## Table of calculated density, minimum direct gap and volume per atom for crystals that contain caesium

The density, minimum direct gap and volume per atom reported here for 8 crystals that contain caesium are calculated values. They were obtained with VASP, using PW91. The column for the mean atomic mass contains no calculated results, since this quantity is determined by the formula.

```
crystal	density (g/cm³)	minimum direct gap (eV)	mean atomic mass (u)	volume per atom (Å³)
Cs2Al2SO3 (R-3m)	3.97	3.56	50.0	20.9
Cs2Sc2SO3 (R-3m)	3.27	3.01	54.5	27.7
Cs2Ga2SO3 (R-3m)	4.40	1.92	60.7	22.9
Cs4PbCl6 (R-3c)	3.60	4.27	86.5	39.8
CsGeI2Br (Pmmm)	4.42	1.88	107.8	40.5
Cs4PbBr6 (R-3c)	4.06	3.90	110.8	45.3
CsSnI3 (cubic perovskite)	4.21	0.48	126.5	49.9
Cs4PbI6 (R-3c)	4.17	3.43	136.4	54.4
```

The highest density in the table is found for CsGeI2Br, at 4.42 g/cm³, and the lowest for Cs2Sc2SO3, at 3.27 g/cm³. The minimum direct gaps and densities in the table are broadly anticorrelated: crystals with a larger minimum direct gap mostly show a lower density. Counter to this tendency, the density of Cs4PbBr6 (4.06 g/cm³) is higher than that of Cs2Sc2SO3 (3.27 g/cm³), even though the minimum direct gap of Cs4PbBr6 is larger (3.90 eV vs 3.01 eV). Among the crystals in the table, 3 contain iodine. Their mean density is 4.27 g/cm³, while that of the others is 3.86 g/cm³.